## Numerical experiment: volume per atom, elastic constant C11, linear thermal expansion coefficient at 300 K and longitudinal speed of sound of crystals of space group I-42d

PET-OMAD-S calculations in UPET supplied the volume per atom, elastic constant C11, linear thermal expansion coefficient at 300 K and longitudinal speed of sound of the 12 crystals of space group I-42d in the following table.

<table>
<tr><th>crystal</th><th>volume per atom (Å³)</th><th>C11 (GPa)</th><th>linear thermal expansion at 300 K (×10⁻⁶/K)</th><th>longitudinal speed of sound (km/s)</th></tr>
<tr><td>GaAlN2</td><td>10.9</td><td>272</td><td>3.5</td><td>8.3</td></tr>
<tr><td>LiAlTe2</td><td>29.4</td><td>38</td><td>12.7</td><td>3.3</td></tr>
<tr><td>AgInTe2</td><td>33.2</td><td>53</td><td>11.1</td><td>3.2</td></tr>
<tr><td>GeO2</td><td>16.1</td><td>59</td><td>1.0</td><td>3.8</td></tr>
<tr><td>CdSiAs2</td><td>23.7</td><td>96</td><td>6.5</td><td>4.6</td></tr>
<tr><td>Al2AsP</td><td>21.6</td><td>110</td><td>3.1</td><td>6.4</td></tr>
<tr><td>InCuTe2</td><td>29.7</td><td>63</td><td>7.6</td><td>3.5</td></tr>
<tr><td>CdSnAs2</td><td>28.0</td><td>76</td><td>5.7</td><td>3.9</td></tr>
<tr><td>SiO2</td><td>15.2</td><td>81</td><td>13.3</td><td>5.3</td></tr>
<tr><td>InCuSe2</td><td>24.1</td><td>74</td><td>6.8</td><td>3.9</td></tr>
<tr><td>AlCuS2</td><td>18.0</td><td>113</td><td>6.4</td><td>6.1</td></tr>
<tr><td>LiGaS2</td><td>19.7</td><td>65</td><td>9.2</td><td>5.0</td></tr>
</table>

- No crystal in the table exceeds AgInTe2 in volume per atom (33.2 Å³), and none falls below GaAlN2 (10.9 Å³).
- The volume per atom and the longitudinal speed of sound broadly run against each other: crystals whose volume per atom is larger mostly have a lower longitudinal speed of sound.
- An exception is CdSiAs2: its volume per atom is larger than that of GeO2 (23.7 Å³ against 16.1 Å³), yet its longitudinal speed of sound is higher (4.6 km/s against 3.8 km/s).
- A mean volume per atom of 30.8 Å³ is found for the 3 crystals that contain tellurium, and of 19.7 Å³ for the rest.